Listed below are the calculated mean nearest-neighbour distance and density of states near the Fermi level of 15 single layers. All values come from GFN1-xTB calculations carried out in tblite 0.8.0.

```
crystal,mean nearest-neighbour distance (Å),DOS within 0.2 eV of the Fermi level (states/eV per atom)
TaNbMo2Se8,2.542,0.6
ReWMo2Se8,2.538,0.4
NbW3Se8,2.519,0.5
NbMo2Se3S3,2.476,0.7
NbMo2TeSeS4,2.472,0.5
Nb3TeS5,2.465,1.5
Nb2MoSe2S4,2.451,1.0
ReMo3S8,2.442,0.3
Nb2WMoSe2S6,2.428,0.9
Nb2WMoS8,2.425,0.7
NbWMoS6,2.422,0.6
TiMo2Se3S3,2.419,1.1
TiWSe2S2,2.418,0.4
NbW3S8,2.412,0.5
TiWSeS3,2.399,0.5
```

Knowing the mean nearest-neighbour distance of a crystal in this table gives no clear indication of its density of states near the Fermi level.